A table of density of states near the Fermi level, mean nearest-neighbour distance, surface energy and work function for films with (010) faces that contain tantalum

Here we have calculated the density of states near the Fermi level, mean nearest-neighbour distance, surface energy and work function for 13 films with (010) faces that contain tantalum, using PBEsol as the method and GPAW as the program, and collected the results in a table.

```
crystal        crystal structure    film  DOS within 0.2 eV of the Fermi level (states/eV per atom)  mean nearest-neighbour distance (Å)  surface energy (J/m²)  work function (eV)
HfTa3(010)                  Cmmm   9.5 Å                                                      1.554                               2.8009                  2.250                4.51
TiTaAl4(010)                Amm2   3.9 Å                                                      0.712                               2.7341                  1.997                4.23
TiTaAl6(010)                C2/m   9.5 Å                                                      0.586                               2.6896                  2.091                4.42
Ta2VW3(010)                 Cmmm   9.0 Å                                                      0.782                               2.6736                  3.034                4.87
Ta2GeTe(010)                Imm2   5.4 Å                                                      0.745                               2.6514                  1.976                4.37
TiTaSi2(010)               P-6m2   7.3 Å                                                      0.813                               2.5847                  2.152                3.60
TaW3Si8(010)                Cmmm   3.9 Å                                                      1.005                               2.5005                  2.568                4.48
TiTaSi4(010)                Amm2   5.3 Å                                                      0.641                               2.4900                  2.144                4.68
TaNbP2(010)                 Pmm2  11.6 Å                                                      0.479                               2.4716                  3.090                4.76
TaWC2(010)                  C2/m   4.7 Å                                                      0.544                               2.1234                  3.200                4.65
TiTaNbC3(010)               Imm2   8.8 Å                                                      0.243                               2.1155                  1.750                3.75
TaNbB2(010)                 Amm2   9.8 Å                                                      0.506                               2.0816                  4.357                4.15
TaNb3O8(010)                Cmmm  10.4 Å                                                      0.449                               1.9595                  1.082                3.79
```

If we sort the table by mean nearest-neighbour distance, HfTa3(010) comes out on top with 2.8009 Å, and TaNb3O8(010) sits at the bottom with 1.9595 Å. As a rule of thumb for this table, a higher density of states near the Fermi level mostly comes with a larger mean nearest-neighbour distance, even if not every pair of crystals follows it. An exception can be found in TaW3Si8(010) and TiTaAl4(010). With 1.005 states/eV per atom, TaW3Si8(010) has a higher density of states near the Fermi level than TiTaAl4(010) with 0.712 states/eV per atom, yet its mean nearest-neighbour distance (2.5005 Å) is smaller than the mean nearest-neighbour distance of TiTaAl4(010) (2.7341 Å).